# Point defects in crystals that contain nitrogen: outward shift of the neighbours and defect formation energy

I calculated the outward shift of the neighbours and defect formation energy of 13 point defects in crystals that contain nitrogen with PET-OMat-S, running UPET, and set out the values in the table below.

| crystal | crystal structure | defect | mean outward shift of neighbours (Å) | defect formation energy (eV) |
|---|---|---|---|---|
| Y3Sc2InN6 | P2/m | Y vacancy (site 1 of 2), cell of 23 atoms | 0.120 | 8.639 |
| Ge2SiN4 | Cc | Ge vacancy (site 1 of 2), cell of 27 atoms | 0.013 | 7.831 |
| Sc2AlN3 | P-3m1 | Al vacancy, cell of 47 atoms | 0.114 | 7.691 |
| Al3Ga2InN6 | P3m1 | Ga vacancy (site 1 of 2), cell of 47 atoms | 0.183 | 6.596 |
| Al4Ga2P3N3 | P3m1 | Ga vacancy (3-fold site), cell of 47 atoms | 0.295 | 4.515 |
| ZrTiCrN3 | P3m1 | N vacancy (next to 3 Ti and 3 Zr), cell of 23 atoms | 0.059 | 2.938 |
| Si2GeN4 | R3m | Ge-on-Si antisite (6-fold site), cell of 28 atoms | 0.062 | 2.754 |
| HfNbCN | P-6m2 | N vacancy, cell of 31 atoms | -0.002 | 2.454 |
| Zr2CN | P4/mmm | C-on-N antisite, cell of 32 atoms | -0.010 | 1.781 |
| Hf2CN | R-3m | C-on-N antisite, cell of 28 atoms | -0.013 | 1.548 |
| YScAlN3 | Cm | Sc-on-Y antisite (site 2 of 2), cell of 24 atoms | -0.064 | -0.699 |
| Al5GaN6 | P3m1 | Al-on-Ga antisite, cell of 48 atoms | -0.051 | -1.916 |
| AlInBN3 | Cm | Al-on-In antisite (site 2 of 2), cell of 36 atoms | -0.197 | -3.037 |

A higher defect formation energy goes, in most cases, with a larger outward shift of the neighbours. A counterexample: the Ge vacancy in Ge2SiN4 (defect formation energy 7.831 eV, outward shift of the neighbours 0.013 Å) and the Ga vacancy in Al4Ga2P3N3 (defect formation energy 4.515 eV, outward shift of the neighbours 0.295 Å). The defect formation energy of the Ge vacancy in Ge2SiN4 is higher, yet its outward shift of the neighbours is smaller. The defect formation energy ranges from -3.037 eV for the Al-on-In antisite in AlInBN3 to 8.639 eV for the Y vacancy in Y3Sc2InN6.